For 7 point defects in crystals that contain selenium we computed the change in volume per atom and distance to the site's neighbours with PBE+D3(BJ) in GPAW, and the results are collected in the table.

| crystal | crystal structure | defect | change in volume (%) | mean distance to neighbours (Å) |
|---|---|---|---|---|
| TaWMo2Se8 | P3m1 | Bi-doped, cell of 36 atoms | 0.6 | 3.02 |
| VMoSe2S2 | P-6m2 | W-doped, +2.4% biaxial strain in the (0001) plane, cell of 24 atoms | 0.2 | 2.43 |
| WMoSeS3 | P3m1 | 4.17% P | -0.5 | 2.42 |
| Ga2SeS | P3m1 | 4.17% Zn | -0.8 | 2.42 |
| In2SeS | P3m1 | Cd-doped, cell of 32 atoms | -0.8 | 2.66 |
| Ga2TeSe | P-6m2 | 25% I | -0.9 | 2.94 |
| HfSe2 | CdI2 type | 5.56% P | -1.8 | 2.54 |

The distance to the site's neighbours of W-doped VMoSe2S2 (2.43 Å) is very close to that of Ga2SeS with 4.17% Zn (2.42 Å), while the change in volume per atom is clearly different: 0.2 % for W-doped VMoSe2S2 and -0.8 % for Ga2SeS with 4.17% Zn. Knowing the distance to the site's neighbours of a crystal in this table tells you little about its change in volume per atom. For the 4 crystals that contain sulfur, the distance to the site's neighbours averages 2.48 Å, compared with 2.83 Å for all the others.